# Computed elastic constant C44, volume per atom and elastic constant C12 in crystals of two elements

Using CP2K 2026.2 with PBE, I calculated the elastic constant C44, volume per atom and elastic constant C12 of 18 crystals of two elements, as listed below.

| crystal | C44 (GPa) | volume per atom (Å³) | C12 (GPa) |
|---|---|---|---|
| HfB2 (P6/mmm) | 263.90 | 9.899 | 60.24 |
| NbRu3 (Cu3Au type) | 168.04 | 14.931 | 210.26 |
| Al2Fe (I4/mmm) | 166.92 | 12.785 | 86.86 |
| FeCo (CsCl type) | 137.40 | 11.559 | 157.68 |
| Ge5C3 (P-43m) | 114.97 | 14.969 | 71.56 |
| NbZn3 (Cu3Au type) | 87.52 | 15.385 | 86.20 |
| VMn (CsCl type) | 85.75 | 11.951 | 119.84 |
| Lu2O3 (R-3) | 61.15 | 14.782 | 100.59 |
| ScP (rock salt) | 51.38 | 18.778 | 37.64 |
| Ge7C (P3m1) | 42.51 | 21.070 | 45.20 |
| Si3Sn5 (P-43m) | 37.61 | 30.257 | 31.19 |
| ZnSe (zinc blende) | 36.42 | 23.794 | 45.32 |
| CaIn (CsCl type) | 33.83 | 29.093 | 28.49 |
| TaGe (I4_1md) | 33.20 | 18.192 | 167.70 |
| CrTe (rock salt) | 23.60 | 23.407 | 30.71 |
| Li3Ag (I4/mmm) | 21.96 | 17.043 | 17.66 |
| AgSe3 (Im-3m) | 20.01 | 21.836 | 34.13 |
| YH3 (ReO3 type) | 3.13 | 18.531 | 4.66 |

There was a general tendency for a higher elastic constant C44 to go with a higher elastic constant C12. HfB2 and TaGe did not fit this. The elastic constant C44 of HfB2 was higher (263.90 GPa against 33.20 GPa), but its elastic constant C12 was lower, 60.24 GPa against 167.70 GPa. NbRu3 and Al2Fe had nearly the same elastic constant C44 (168.04 GPa and 166.92 GPa) but clearly different elastic constant C12: 210.26 GPa against 86.86 GPa.